For 7 crystals of space group P4_2/mcm, the table gives the volume per atom and density as calculated with SevenNet-l3i5 in SevenNet 0.13.0. The mean atomic mass is not a result of the calculations but follows from the formula.

| crystal | volume per atom (Å³) | mean atomic mass (u) | density (g/cm³) |
|---|---|---|---|
| LaAl2BiO6 | 11.06 | 49.8 | 7.473 |
| BaRu2PbO6 | 13.11 | 64.3 | 8.140 |
| Y2O3 | 16.39 | 45.2 | 4.577 |
| KSbF6 | 17.70 | 34.4 | 3.223 |
| KTaF6 | 17.80 | 41.8 | 3.895 |
| KNbF6 | 17.94 | 30.7 | 2.846 |
| KBiF6 | 18.81 | 45.3 | 3.995 |

A higher density mostly goes with a smaller volume per atom. The tendency does not hold for KBiF6 and KSbF6: the density of KBiF6 is higher (3.995 g/cm³ against 3.223 g/cm³), but its volume per atom, 18.81 Å³, is larger than that of KSbF6, 17.70 Å³. KBiF6 is denser than KSbF6 despite its larger volume per atom, because its atoms are heavier on average: 45.3 u against 34.4 u. As density is mean atomic mass over volume per atom, this accounts for the difference. In the table, the largest volume per atom belongs to KBiF6 (18.81 Å³) and the smallest volume per atom to LaAl2BiO6 (11.06 Å³).